The data set covers 12 crystals that contain ruthenium. Their elastic constant C33 and Young's modulus are computed values, from PET-OMat-S calculations run in UPET.

| crystal | structure | C33 (GPa) | Young's modulus (GPa) |
|---|---|---|---|
| Ti2RuBiO6 | R3 | 193 | 135 |
| CoNiRu2Si8 | P4mm | 211 | 121 |
| Ir2RuSi6 | I4/mmm | 233 | 127 |
| Co2IrRuSi8 | R3m | 239 | 133 |
| CoNiRu2Si8 | R3m | 246 | 107 |
| LaRu3Sn2 | P6/mmm | 261 | 144 |
| FeNi3PtRu3 | P-4m2 | 300 | 283 |
| Ti2TaRu3 | P4/mmm | 339 | 236 |
| Co3Ni2Ru | P3m1 | 340 | 250 |
| Ti2Al3NiRu4 | P4mm | 345 | 250 |
| NiCuRu4 | P-3m1 | 396 | 286 |
| CoIrRu | P3m1 | 509 | 396 |

There is a broad tendency for a higher elastic constant C33 to go with a higher Young's modulus. The trend does not hold for CoNiRu2Si8 (R3m) and Ti2RuBiO6. Although CoNiRu2Si8 (R3m) has the higher elastic constant C33 of the two (246 GPa versus 193 GPa), its Young's modulus of 107 GPa is lower than that of Ti2RuBiO6 (135 GPa).